# Crystals that contain iridium: computed longitudinal speed of sound, Young's modulus and elastic constant C33

The table lists 8 crystals that contain iridium. For each, it gives the longitudinal speed of sound, Young's modulus and elastic constant C33. The values were calculated with MACE-MPA-0 in MACE.

| crystal | structure | longitudinal speed of sound (km/s) | Young's modulus (GPa) | C33 (GPa) |
|---|---|---|---|---|
| Co2Ni2IrSi10 | R3m | 6.60 | 145 | 283 |
| IrRu | P4/mmm | 6.50 | 616 | 650 |
| Co3IrRu | I4mm | 5.71 | 321 | 311 |
| Co2Ir | CdI2 type | 5.65 | 349 | 445 |
| Co2NiIr | P4/mmm | 5.62 | 324 | 356 |
| Ba2TaIrO6 | P4/mmm | 5.40 | 189 | 267 |
| NbAl2Ir | I-4m2 | 5.28 | 148 | 249 |
| Pt3Ir5Si4 | P3m1 | 4.25 | 169 | 166 |

The longitudinal speed of sound ranged from 4.25 km/s for Pt3Ir5Si4 to 6.60 km/s for Co2Ni2IrSi10. We saw a tendency in the table. Where the elastic constant C33 was higher, the longitudinal speed of sound was mostly higher too. Compare Co2Ir with Co2Ni2IrSi10. The elastic constant C33 of Co2Ir was 445 GPa, that of Co2Ni2IrSi10 was 283 GPa. The longitudinal speed of sound came to 5.65 km/s and 6.60 km/s. So the longitudinal speed of sound of Co2Ir was lower, against the tendency.